### Crystals that contain carbon: maximum atomic spin moment and band gap

Below are 15 crystals that contain carbon. The columns give their maximum atomic spin moment and band gap. These values come from HSE06 calculations in VASP. The crystal structures were relaxed beforehand with PBEsol. The mean atomic mass is not a calculated result. It follows from the formula.

| crystal | structure | mean atomic mass (u) | max. spin moment of an atom (μB) | band gap (eV) |
|---|---|---|---|---|
| TiWCN | P3m1 | 64 | 0.79 | 0.00 |
| NiCN2 | Cmcm | 25 | 1.56 | 3.22 |
| FeSe3C | R-3c | 61 | 2.19 | 0.00 |
| NdCN2F | Cmcm | 41 | 2.82 | 3.36 |
| NdH3C3O6 | R3m | 21 | 2.84 | 0.00 |
| Mn2FeAs6C6 | P-31m | 46 | 4.23 | 0.58 |
| MnCN2 | P-6m2 | 24 | 4.51 | 2.65 |
| Mn2FeC6N6 | P-31m | 21 | 4.54 | 4.53 |
| Na3MnAsCO7 | P2_1/m | 25 | 4.59 | 3.50 |
| Na6Mn2AsPC2O14 | Pm | 23 | 4.60 | 3.91 |
| Na3MnPCO7 | P2_1/m | 21 | 4.60 | 4.48 |
| SmB5C | P4mm | 31 | 5.63 | 0.00 |
| GdCN2F | Cmcm | 43 | 6.85 | 3.86 |
| Gd2CF2 | P-3m1 | 73 | 6.87 | 1.41 |
| Gd4BiSbC4 | P4/mmm | 101 | 6.87 | 0.00 |

There is no clear trend of the maximum atomic spin moment with the band gap in this table. Consider the 3 crystals that contain gadolinium. On average their maximum atomic spin moment is 6.86 μB. The other crystals average 3.57 μB.